# Computed formation energy, volume per atom and density of crystals that contain carbon

The table below lists the formation energy, volume per atom and density of 7 crystals that contain carbon, calculated with WC in GPAW. The mean atomic mass follows from the formula of each crystal, so it is not a calculated result.

| crystal | structure | formation energy (eV/atom) | volume per atom (Å³) | density (g/cm³) | mean atomic mass (u) |
|---|---|---|---|---|---|
| TaVC2 | P4/mmm | −0.531 | 10.1 | 10.53 | 64 |
| Ti2TaC3 | P-3m1 | −0.874 | 10.3 | 8.37 | 52 |
| GeC | NiAs type | 1.284 | 10.5 | 6.67 | 42 |
| Ti2VC3 | P-3m1 | −0.782 | 9.5 | 5.30 | 30 |
| Si5PbC6 | P31m | 0.071 | 11.4 | 5.09 | 35 |
| Si5SnC6 | P31m | −0.061 | 11.2 | 4.10 | 28 |
| Si5GeC6 | P31m | −0.149 | 10.7 | 3.70 | 24 |

If you compare the formation energy and the volume per atom column, you will see that a higher formation energy mostly goes with a larger volume per atom. One exception is GeC, whose formation energy of 1.284 eV/atom is higher than the −0.061 eV/atom of Si5SnC6, whilst its volume per atom, 10.5 Å³, is smaller than 11.2 Å³. With 1.284 eV/atom, the formation energy of GeC is the highest in this table. The formation energy of Ti2TaC3, −0.874 eV/atom, is the lowest. Look at the series Si5GeC6 −0.149 eV/atom, Si5SnC6 −0.061 eV/atom, Si5PbC6 0.071 eV/atom. One element goes down its group from left to right, and the formation energy increases every time.